### Table of electronic permittivity and bulk modulus for crystals of two elements

For 8 crystals of two elements, the electronic permittivity and bulk modulus were calculated with PBE, using VASP 6.6.1, and are collected in the following table.

```json
[
  {"crystal": "SiC2 (P3m1)", "electronic relative permittivity": 7.1, "bulk modulus (GPa)": 239},
  {"crystal": "BeSe (wurtzite)", "electronic relative permittivity": 6.0, "bulk modulus (GPa)": 75},
  {"crystal": "Y2O3 (P-3m1)", "electronic relative permittivity": 4.4, "bulk modulus (GPa)": 140},
  {"crystal": "Ba2O3 (I4_1md)", "electronic relative permittivity": 4.0, "bulk modulus (GPa)": 55},
  {"crystal": "Cs2S (antifluorite)", "electronic relative permittivity": 3.5, "bulk modulus (GPa)": 13},
  {"crystal": "K2Se (antifluorite)", "electronic relative permittivity": 3.3, "bulk modulus (GPa)": 16},
  {"crystal": "SrF2 (fluorite)", "electronic relative permittivity": 2.2, "bulk modulus (GPa)": 65},
  {"crystal": "SiO2 (C222_1)", "electronic relative permittivity": 2.2, "bulk modulus (GPa)": 18}
]
```

The highest bulk modulus in the table is found for SiC2 (239 GPa), and the lowest for Cs2S (13 GPa). The bulk modulus and the electronic permittivity broadly rise together: the crystals with a higher bulk modulus mostly have a higher electronic permittivity. This does not hold for SrF2 and Cs2S. The bulk modulus of SrF2 is higher (65 GPa against 13 GPa), but its electronic permittivity is lower, at 2.2 against 3.5.